Mean nearest-neighbour distance and formation energy for a set of crystals that contain nitrogen

The table below lists the mean nearest-neighbour distance and formation energy of 10 crystals that contain nitrogen, calculated with PBEsol in VASP 6.6.1. The mean atomic mass is given by the formula alone, so it is not a calculated result.

| crystal | mean nearest-neighbour distance (Å) | formation energy (eV/atom) | mean atomic mass (u) |
|---|---|---|---|
| LuN (P4/nmm) | 2.2160 | −1.4849 | 94.5 |
| TaWN2 (P-3m1) | 2.1933 | −0.7720 | 98.2 |
| Mo3N (P6_322) | 2.0648 | −0.3128 | 75.5 |
| ZnReN2 (P6_3/mmc) | 2.1572 | 0.0419 | 69.9 |
| AlGa2SbN4 (P-42m) | 1.9775 | −0.2795 | 43.0 |
| Zr2AlInN4 (Cmmm) | 2.1857 | −1.0520 | 47.5 |
| AlIn7Sb5N3 (P3m1) | 2.4266 | 0.2089 | 92.6 |
| TiMo3N4 (P2/m) | 2.1388 | −0.9384 | 49.0 |
| Hf2TiN3 (P-3m1) | 2.1910 | −1.9527 | 74.5 |
| Hf3Si3N8 (C2) | 1.7983 | −1.3454 | 52.3 |

- There is a general tendency for the mean atomic mass and the mean nearest-neighbour distance to rise together, though not in every case.
- Mo3N and Zr2AlInN4 go against this. The mean atomic mass of Mo3N is higher (75.5 u against 47.5 u), but its mean nearest-neighbour distance is smaller than that of Zr2AlInN4 (2.0648 Å against 2.1857 Å).
- Of all the crystals here, AlIn7Sb5N3 has the largest mean nearest-neighbour distance (2.4266 Å), while Hf3Si3N8 has the smallest (1.7983 Å).